# Minimum direct gap and mean nearest-neighbour distance across crystals of four elements

We calculated the minimum direct gap and mean nearest-neighbour distance for 12 crystals of four elements, using PBE+D3(BJ) in CP2K, and collected the results in the table that follows.

```
crystal     structure  minimum direct gap (eV)  mean nearest-neighbour distance (Å)
AlInSbAs         Pmm2                    0.187                                 2.59
AlGaIn2N4         R3m                    0.280                                 2.00
Al4Ga4P7N          Cm                    0.326                                 2.25
Zn4Te2SeS          Pm                    0.340                                 2.45
AlInBAs3           Cm                    0.470                                 2.25
Na2In2SeO3       Imm2                    0.503                                 2.26
AlB2SbP2         P3m1                    0.642                                 2.12
Cs2InAgCl6      Fm-3m                    0.896                                 2.81
SrPbAsI          Pmm2                    1.087                                 2.95
SrCuBiSe3        Cmcm                    1.312                                 2.67
SrAl2B2S7         R32                    2.434                                 1.99
SrAl2B2O7         R32                    4.779                                 1.56
```

SrPbAsI comes out with the largest mean nearest-neighbour distance in the table, 2.95 Å, while SrAl2B2O7 has the smallest, 1.56 Å. Knowing the minimum direct gap of a crystal here doesn't tell you much about its mean nearest-neighbour distance, since the two aren't related in any obvious way.